For 15 crystals of space group I4mm, the table reports the elastic constant C12 and shear modulus as calculated with PET-OMat-S in UPET 0.3.1.

\begin{tabular}{lrr}
\hline
crystal & C12 (GPa) & shear modulus (GPa) \\
\hline
ZrHfNbN3 & 242.78 & 126 \\
ZrTiNbN3 & 222.19 & 112 \\
Ni6SiS2 & 119.75 & 61 \\
CoCuPt & 94.90 & 82 \\
FeCoPt & 94.21 & 40 \\
CoNiPd & 85.11 & 82 \\
CoCu3Ag & 81.91 & 45 \\
CoNiRu & 74.44 & 112 \\
LaInRh2Bi & 72.17 & 17 \\
Ni6SiTe2 & 63.16 & 43 \\
CeCo2GeSn & 60.99 & 39 \\
LaGaNi2Si & 58.89 & 26 \\
Nb2V2Si4As3P & 48.04 & 105 \\
LaGa3Rh & 45.37 & 23 \\
BaZn3Ga & 13.07 & 18 \\
\hline
\end{tabular}

The table shows a tendency for the elastic constant C12 to be higher when the shear modulus is higher. One exception involves Nb2V2Si4As3P and FeCoPt. The shear modulus of Nb2V2Si4As3P (105 GPa) exceeds that of FeCoPt (40 GPa), while its elastic constant C12 (48.04 GPa) is lower than that of FeCoPt (94.21 GPa). Likewise, CoNiRu has a higher shear modulus than Ni6SiS2 (112 GPa against 61 GPa) and still a lower elastic constant C12 (74.44 GPa against 119.75 GPa). Among the crystals that contain niobium, 3 in number, the shear modulus averages 114 GPa. Among the rest it averages 49 GPa.